Computed mean nearest-neighbour distance, band gap, minimum optical phonon frequency and maximum zone-centre phonon frequency without LO shift across crystals of space group P6_3/mmc

Listed here are 6 crystals of space group P6_3/mmc with their mean nearest-neighbour distance, band gap, minimum optical phonon frequency and maximum zone-centre phonon frequency without LO shift, each obtained from an r2SCAN calculation in GPAW 26.7.0.

| crystal | mean nearest-neighbour distance (Å) | band gap (eV) | min. optical phonon at Γ (cm⁻¹) | max. phonon at Γ, no LO shift (cm⁻¹) |
|---|---|---|---|---|
| KZnP | 2.708 | 1.4 | 60.1 | 331 |
| SrIn2P2 | 2.724 | 0.7 | 37.1 | 286 |
| BaIn2P2 | 2.770 | 0.4 | 33.8 | 270 |
| CaCuSb | 2.803 | 0.0 | 55.6 | 224 |
| BaHCl | 2.812 | 3.6 | 68.2 | 913 |
| BaAgBi | 3.156 | 0.0 | 43.3 | 122 |

Where the band gap is larger, the maximum zone-centre phonon frequency without LO shift is usually higher too.